### Mean nearest-neighbour distance, band gap, ionisation energy and electron affinity for a set of films with (10-10) faces

Using PBEsol in VASP 6.6.1, we obtain the mean nearest-neighbour distance, band gap, ionisation energy and electron affinity of 15 films with (10-10) faces. The table below lists the results.

```
crystal	crystal structure	film	mean nearest-neighbour distance (Å)	band gap (eV)	ionisation energy (eV)	electron affinity (eV)
BaCl2(10-10)	–	14 Å, Cl at the surface	3.05	4.592	6.856	2.26
Cs2MgCdBr6(10-10)	P-3m1	6.6 Å	2.86	3.517	5.798	2.28
GaSb(10-10)	–	8 Å, Sb at the surface	2.61	0.467	4.556	4.09
HgSe(10-10)	wurtzite	11.3 Å	2.61	0.273	5.265	4.99
ZnTe(10-10)	–	7 Å, Te at the surface	2.56	1.771	5.191	3.42
Cd4Se3S(10-10)	–	15 Å, S at the surface	2.56	1.064	5.791	4.73
Cd3Hg3TeSe2S3(10-10)	P31m	12.8 Å	2.54	0.745	5.531	4.79
AgCl(10-10)	wurtzite	10.9 Å	2.49	1.504	6.409	4.90
AlIn5N6(10-10)	P31m	15.6 Å	2.03	0.513	5.391	4.88
Li2ZrF6(10-10)	P-31m	12.9 Å	1.97	6.768	8.789	2.02
BP(10-10)	wurtzite	16.5 Å	1.93	0.346	4.883	4.54
VAlC2(10-10)	P6_3mc	14.3 Å	1.92	0.000	5.177	5.15
MgO(10-10)	wurtzite	5.7 Å	1.90	2.960	5.616	2.66
AlGa5N6(10-10)	P31m	14.3 Å	1.90	2.095	5.987	3.89
TiSiC2(10-10)	P6_3mc	8.4 Å	1.90	0.628	5.017	4.39
```

VAlC2(10-10) has the largest electron affinity in the table, 5.15 eV, and Li2ZrF6(10-10) has the smallest, 2.02 eV. On the whole, the band gap falls as the electron affinity rises, with some exceptions. Compared with GaSb(10-10), AgCl(10-10) has a larger electron affinity, 4.90 eV against 4.09 eV, but a band gap that is larger, 1.504 eV against 0.467 eV.